**Crystals that contain aluminium: density, formation energy and volume per atom**

For 13 crystals that contain aluminium I calculated the density, formation energy and volume per atom with PET-MAD-S 1.6, using UPET, and collected the results in the table below.

```
crystal        structure  density (g/cm³)  formation energy (eV/atom)  volume per atom (Å³)
AlP             wurtzite             2.34                      -0.731                  20.6
AlPb3         Cu3Au type             9.36                       0.234                  28.8
Al2Os               Pnma             9.65                      -0.538                  14.0
Al2GaIn2B3P8          Pm             3.66                      -0.232                  18.0
NbAlPtRu            P4mm            11.49                      -0.695                  15.0
AlCuNF              P3m1             4.41                      -1.498                  11.6
Li2ZnAl          Heusler             3.01                      -0.104                  14.7
AlGaRh2            P-3m1             9.41                      -0.956                  13.3
Li2AlCuN2         Pmn2_1             3.93                      -0.582                   9.3
Al2B3N5               C2             3.46                      -1.220                   7.5
AlGa2Sb2P           P3m1             4.67                      -0.259                  26.2
Al2PtIr             R-3m            13.09                      -0.998                  14.0
Al3B2As2P3           R3m             3.23                      -0.308                  17.8
```

The density ranges from 2.34 g/cm³ for AlP up to 13.09 g/cm³ for Al2PtIr. Sorting by density doesn't put the formation energy values in any recognisable order for this table. If you take the 4 entries that contain phosphorus, their density averages 3.48 g/cm³. For the others the average is 7.53 g/cm³.

Whether every one of these crystals can be made is a separate question that these calculations do not answer. Some exist only on paper.